For this numerical experiment the mean nearest-neighbour distance, density and formation energy of 9 crystals of space group C2/m that contain selenium were calculated with PBEsol, using VASP, and the results are collected in the following table. Unlike the other columns, the mean atomic mass was not calculated but derived from the formula of each crystal.

```
crystal	mean nearest-neighbour distance (Å)	density (g/cm³)	formation energy (eV/atom)	mean atomic mass (u)
Pb3Te2Se	3.11	8.340	-0.420	159
Sb4Te5Se	3.00	6.529	-0.149	120
CdPb3Se4	2.92	8.117	-0.513	131
Sb2As2Te3Se3	2.77	6.058	-0.082	101
Sc8TeSe7	2.68	5.300	-1.620	65
Zn3Te2Se	2.67	6.891	-0.231	88
MnSbSe2I	2.66	5.942	-0.374	92
BaW2Se6	2.54	6.556	-0.610	109
AlGaSe3	2.43	4.928	-0.571	67
```

- A general tendency emerges from the data, in that a higher density is usually found in crystals with a higher mean atomic mass.
- Not all crystals follow the trend, as Sb4Te5Se and Zn3Te2Se show. The mean atomic mass is higher for Sb4Te5Se (120 u versus 88 u), but the density of Sb4Te5Se, 6.529 g/cm³, is lower than that of Zn3Te2Se, 6.891 g/cm³.
- That Sb4Te5Se is less dense than Zn3Te2Se even though its atoms are heavier is explained by the room they occupy, with a volume per atom of 30.6 Å³ against 21.3 Å³. Density being mean atomic mass divided by volume per atom, the larger volume outweighs the greater mass.
- The calculated density reaches its largest value for Pb3Te2Se, namely 8.340 g/cm³, and its smallest for AlGaSe3, namely 4.928 g/cm³.